The table below lists volume per atom, maximum atomic spin moment, density of states near the Fermi level and degree of spin polarisation near the Fermi level for 11 crystals that contain neodymium. All values were calculated at the PBEsol level with VASP 6.6.1.

<table>
<tr><th>crystal</th><th>structure</th><th>volume per atom (Å³)</th><th>max. spin moment of an atom (μB)</th><th>DOS within 0.2 eV of the Fermi level (states/eV per atom)</th><th>degree of spin polarisation (%)</th></tr>
<tr><td>LaNdCl6</td><td>P-6</td><td>25.074</td><td>2.869</td><td>0.934</td><td>100</td></tr>
<tr><td>NdV2PbO5</td><td>P4/mmm</td><td>11.905</td><td>2.953</td><td>1.003</td><td>58</td></tr>
<tr><td>Na2NdBiSb</td><td>P4/nmm</td><td>29.191</td><td>3.317</td><td>1.132</td><td>91</td></tr>
<tr><td>NdIrGe3</td><td>I4mm</td><td>19.134</td><td>3.066</td><td>1.181</td><td>77</td></tr>
<tr><td>NdPd2Si2</td><td>I4/mmm</td><td>17.189</td><td>2.986</td><td>1.419</td><td>54</td></tr>
<tr><td>CaNdMg4</td><td>F-43m</td><td>27.353</td><td>3.293</td><td>1.620</td><td>51</td></tr>
<tr><td>NdCuO3</td><td>cubic perovskite</td><td>10.735</td><td>2.837</td><td>1.752</td><td>88</td></tr>
<tr><td>Nd2FeRhO6</td><td>P4/mmm</td><td>11.385</td><td>3.038</td><td>1.861</td><td>66</td></tr>
<tr><td>NdPt3</td><td>Cu3Au type</td><td>17.280</td><td>2.693</td><td>2.073</td><td>76</td></tr>
<tr><td>Nd2Se3</td><td>P-3m1</td><td>27.020</td><td>2.953</td><td>3.453</td><td>100</td></tr>
<tr><td>Nd3InN</td><td>Pm-3m</td><td>23.279</td><td>3.124</td><td>6.087</td><td>88</td></tr>
</table>

In this table the density of states near the Fermi level is highest for Nd3InN and lowest for LaNdCl6, with values of 6.087 states/eV per atom and 0.934 states/eV per atom. Within this set, the density of states near the Fermi level does not follow the volume per atom in any evident way.